The table lists the maximum gap near the Fermi level and maximum atomic spin moment of 8 point defects in crystals that contain oxygen, calculated with AM05 in SIESTA. The geometries used were relaxed with PBEsol in advance.

| crystal | crystal structure | defect | max. gap near the Fermi level (eV) | max. spin moment of an atom (μB) |
|---|---|---|---|---|
| MgZn2CdO4 | P3m1 | Cu-doped, cell of 32 atoms | 0.3 | 0.53 |
| TiNiO3 | R-3 | Ta-doped, cell of 40 atoms | 0.5 | 1.44 |
| HfGeSn2O8 | Immm | Sn vacancy, cell of 23 atoms | 1.0 | 0.86 |
| SrTiO3 | P4/mmm | 8.33% N, +1% biaxial strain in the (001) plane | 1.3 | 0.47 |
| NaLiNb2O6 | R3 | F interstitial, cell of 41 atoms | 2.0 | 0.38 |
| ZrHfSi2O8 | I-4m2 | Sb-doped, cell of 36 atoms | 2.0 | 0.34 |
| SrAs2O6 | P-31m | Sn-doped, cell of 27 atoms | 3.3 | 0.09 |
| NaNbO3 | R-3 | Na vacancy, cell of 39 atoms | 4.0 | 0.10 |

On the whole, the maximum gap near the Fermi level falls as the maximum atomic spin moment rises. Compare Ta-doped TiNiO3 with Cu-doped MgZn2CdO4: the maximum atomic spin moment is 1.44 μB against 0.53 μB, so larger for Ta-doped TiNiO3, while the maximum gap near the Fermi level of Ta-doped TiNiO3 is larger, 0.5 eV against 0.3 eV. Values of maximum gap near the Fermi level range from 0.3 eV for Cu-doped MgZn2CdO4 to 4.0 eV for the Na vacancy in NaNbO3.